The table below gives density, density of states near the Fermi level and lattice parameter a for 6 crystals of the Cu3Au type that contain platinum, calculated with rev-vdW-DF2 using CP2K.

\begin{tabular}{lrrr}
\hline
crystal & density (g/cm³) & DOS within 0.2 eV of the Fermi level (states/eV per atom) & a (Å) \\
\hline
CdPt3 & 17.7 & 1.02 & 4.0276 \\
AgPt3 & 18.2 & 0.92 & 3.9837 \\
ZnPt3 & 18.0 & 0.88 & 3.9153 \\
YPt3 & 16.2 & 0.74 & 4.1040 \\
Cu3Pt & 12.4 & 0.43 & 3.7269 \\
Ag3Pt & 12.7 & 0.32 & 4.0789 \\
\hline
\end{tabular}

Across the table, a higher density of states near the Fermi level tends to go with a higher density. CdPt3 and AgPt3 are an example where the tendency fails: the density of states near the Fermi level of CdPt3 is higher (1.02 states/eV per atom against 0.92 states/eV per atom), and still its density, 17.7 g/cm³, is lower than the 18.2 g/cm³ found for AgPt3. CdPt3 has the highest density of states near the Fermi level in the table, at 1.02 states/eV per atom. The lowest density of states near the Fermi level belongs to Ag3Pt, at 0.32 states/eV per atom.